Table of formation energies for crystals of three elements

For 7 crystals of three elements, the formation energies given here were calculated with PBE, using GPAW. The column for mean atomic mass needs no calculation, since it follows from the chemical formula.

```
crystal    structure  formation energy (eV/atom)  mean atomic mass (u)
Hf3Sb2S3       P-62m                     -0.9389                 109.4
SrCd3Se4       Pm-3m                     -0.8055                  92.6
Ta5Nb5Si6        I-4                     -0.6570                  96.1
Pb2SeS          R-3m                     -0.5523                 131.4
Sn3Se2S         Immm                     -0.4149                  91.0
TaSi7C8         P3m1                     -0.1312                  29.6
InNi6As       P4/mmm                     -0.1290                  67.7
```

The formation energy is highest for InNi6As and lowest for Hf3Sb2S3, with values of -0.1290 eV/atom and -0.9389 eV/atom. In general, the mean atomic mass tends to be lower where the formation energy is higher, though not in every case. Not every pair follows the pattern. For Pb2SeS and SrCd3Se4, the formation energies are -0.5523 eV/atom and -0.8055 eV/atom, so Pb2SeS has the higher formation energy, yet the mean atomic masses are 131.4 u and 92.6 u, and the mean atomic mass of Pb2SeS is the higher one.